The following table gives calculated band gap and formation energy for 13 crystals that contain calcium. The calculations used PBE as implemented in CP2K 2026.2. Mean atomic masses in the table follow from the formulas and are not outputs of the calculations.

| crystal | band gap (eV) | mean atomic mass (u) | formation energy (eV/atom) |
|---|---|---|---|
| Ba2CaHf3O9 (P4/mmm) | 3.579 | 66.28 | -3.3963 |
| Ca3Ti2SnO9 (Cm) | 2.846 | 31.91 | -2.7313 |
| BaCaH4 (Pmn2_1) | 2.565 | 30.24 | -0.5052 |
| Ca2TiSiO6 (P4/mmm) | 2.176 | 25.21 | -2.9453 |
| BaCaTi2O6 (P4/mmm) | 1.750 | 36.91 | -3.0924 |
| Ca2SbI (P3m1) | 1.640 | 82.20 | -1.2765 |
| Ca3ReH7 (P6_3/mmc) | 1.432 | 28.50 | -0.4653 |
| CaRuSO2 (P4/mmm) | 0.000 | 41.04 | -1.2802 |
| CaAl8CdCo2 (Cmmm) | 0.000 | 40.52 | -0.2591 |
| CaB6 (Pm-3m) | 0.000 | 14.99 | -0.4065 |
| CaY6Ag (P-6m2) | 0.000 | 85.17 | 0.1157 |
| CaAl2GaAs (P3m1) | 0.000 | 47.74 | -0.4180 |
| Ca2Hg2CS (P-6) | 0.000 | 87.57 | -0.1082 |

- The 3 crystals that contain barium have a mean band gap of 2.631 eV. For the others, the mean is 0.809 eV.
- As the band gap increases, the formation energy tends to decrease.
- Take Ca3ReH7 and CaRuSO2. The band gap of Ca3ReH7 is larger, 1.432 eV against 0.000 eV, but its formation energy, -0.4653 eV/atom, is higher than that of CaRuSO2, -1.2802 eV/atom.

Whether all of these crystals can be prepared is not shown by such calculations, and several exist only in theory.